Distance to the site's neighbours and change in volume per atom of point defects in crystals that contain arsenic

Below are the calculated distance to the site's neighbours and change in volume per atom of 12 point defects in crystals that contain arsenic. The calculations used SevenNet-l3i5 as implemented in SevenNet 0.13.0.

```
crystal      crystal structure                      defect  mean distance to neighbours (Å)  change in volume (%)
In5AsP4                    R3m                      25% Sn                           2.8190                 7.082
Al6Sb3AsP2                  Cm  Sn-doped, cell of 48 atoms                           2.6986                 1.131
Al8SbAs7                    C2                    14.3% Sn                           2.6857                 4.208
In4AsP3                     Cm  Sn-doped, cell of 32 atoms                           2.6165                 0.209
Al3Ga3As4P2               P3m1                    16.7% Mg                           2.5740                 1.235
Al2GaAs3                  Immm                      10% Si                           2.5320                −0.244
Al2Ga3As5                  R3m  Zn-doped, cell of 30 atoms                           2.4825                −0.196
Ga5InAs6                  Pmm2  Si-doped, cell of 24 atoms                           2.4393                −0.386
Al2GaAsP2                 P3m1  Zn-doped, cell of 24 atoms                           2.4263                −0.518
In2BAs2P                 I-4m2  Fe-doped, cell of 30 atoms                           2.3468                 0.262
Al3As2N                  I-4m2   O-doped, cell of 30 atoms                           2.3254                −3.655
AlAs                  wurtzite  Be-doped, cell of 36 atoms                           2.3218                −1.553
```

In most pairs of crystals, the one with the larger change in volume per atom also has the larger distance to the site's neighbours. The comparison of Fe-doped In2BAs2P with Al2GaAs3 with 10% Si runs against the tendency: the change in volume per atom of Fe-doped In2BAs2P is larger (0.262 % against −0.244 %), whereas its distance to the site's neighbours is smaller (2.3468 Å against 2.5320 Å). The largest change in volume per atom in the table belongs to In5AsP4 with 25% Sn (7.082 %), the smallest to O-doped Al3As2N (−3.655 %).